### Fermi velocity, minimum optical phonon frequency and maximum zone-centre phonon frequency without LO shift for a set of elemental crystals

For 8 elemental crystals, the Fermi velocity, minimum optical phonon frequency and maximum zone-centre phonon frequency without LO shift given here were calculated with vdW-DF-cx, using SIESTA.

| crystal | structure | mean Fermi velocity (×10⁵ m/s) | min. optical phonon at Γ (cm⁻¹) | max. phonon at Γ, no LO shift (cm⁻¹) |
|---|---|---|---|---|
| Os | hcp | 7.979 | 168.5 | 219.6 |
| Si | I4_1/amd | 12.524 | 136.7 | 338.9 |
| Ru | P6_3/mmc | 5.161 | 110.2 | 232.4 |
| Rh | P6_3/mmc | 4.106 | 92.1 | 247.1 |
| Ge | I4_1/amd | 13.414 | 52.8 | 143.4 |
| Sn | I4_1/amd | 12.750 | 40.3 | 131.3 |
| Cd | hcp | 13.040 | 36.2 | 96.8 |
| In | I4_1/amd | 12.874 | 17.0 | 118.1 |

- As a rule, though with some exceptions, the crystals with the higher Fermi velocities have the lower maximum zone-centre phonon frequencies without LO shift.
- For Si (Fermi velocity 12.524 ×10⁵ m/s, maximum zone-centre phonon frequency without LO shift 338.9 cm⁻¹) and Ru (Fermi velocity 5.161 ×10⁵ m/s, maximum zone-centre phonon frequency without LO shift 232.4 cm⁻¹), the tendency fails: the higher Fermi velocity belongs to Si, yet its maximum zone-centre phonon frequency without LO shift is higher.
- Ge and In form a further exception. The Fermi velocity of Ge is higher (13.414 ×10⁵ m/s versus 12.874 ×10⁵ m/s), while its maximum zone-centre phonon frequency without LO shift (143.4 cm⁻¹) is higher than that of In (118.1 cm⁻¹).
- Of all entries, Rh has the lowest Fermi velocity at 4.106 ×10⁵ m/s, and Ge the highest at 13.414 ×10⁵ m/s.
- With Fermi velocities of 12.524 ×10⁵ m/s and 12.750 ×10⁵ m/s, Si and Sn are almost alike in this respect, yet their maximum zone-centre phonon frequencies without LO shift of 338.9 cm⁻¹ and 131.3 cm⁻¹ are clearly apart.